# Point defects in crystals that contain aluminium: change in volume per atom, distance to the site's neighbours and substitution energy

Calculated quantities: change in volume per atom, distance to the site's neighbours and substitution energy. Set: 9 point defects in crystals that contain aluminium. Method: PBE+D3(BJ). Program: VASP.

\begin{tabular}{lrrrrr}
\hline
crystal & crystal structure & defect & change in volume (\%) & mean distance to neighbours (Å) & substitution energy (eV) \\
\hline
Al2Cu & I4/mmm & Pt-doped, cell of 27 atoms & 0.746 & 2.6811 & -1.72 \\
AlPS4 & P222 & Br-doped, cell of 24 atoms & 3.420 & 2.7171 & 0.33 \\
Al2Cu2Bi2S3Cl8 & P6\_3/m & Sb-doped, cell of 34 atoms & -0.580 & 2.6065 & 0.39 \\
Al4Te2SeS & P3m1 & Zn-doped, cell of 32 atoms & -1.615 & 2.5005 & 0.70 \\
Al2SeS & R3m & Cl-doped, cell of 32 atoms & 0.275 & 2.5840 & 0.95 \\
Al2PN & R3m & In-doped, cell of 28 atoms & 1.975 & 2.1980 & 2.20 \\
Al4Se3S & P3m1 & As-doped, cell of 32 atoms & 0.028 & 2.4161 & 2.21 \\
Al2B2AsPN2 & P-6m2 & Te-doped, cell of 32 atoms & 0.587 & 2.0369 & 2.88 \\
MgAl2Se2S2 & R-3m & Au-doped, −2.4\% biaxial strain in the (0001) plane, cell of 28 atoms & 0.328 & 2.5778 & 4.24 \\
\hline
\end{tabular}

The values of change in volume per atom and distance to the site's neighbours in the table are not related in a clear way. Of the crystals in the table, 3 contain phosphorus. Their mean change in volume per atom is 1.994 %, compared with -0.136 % for the others. Change in volume per atom ranges from -1.615 % for Zn-doped Al4Te2SeS to 3.420 % for Br-doped AlPS4.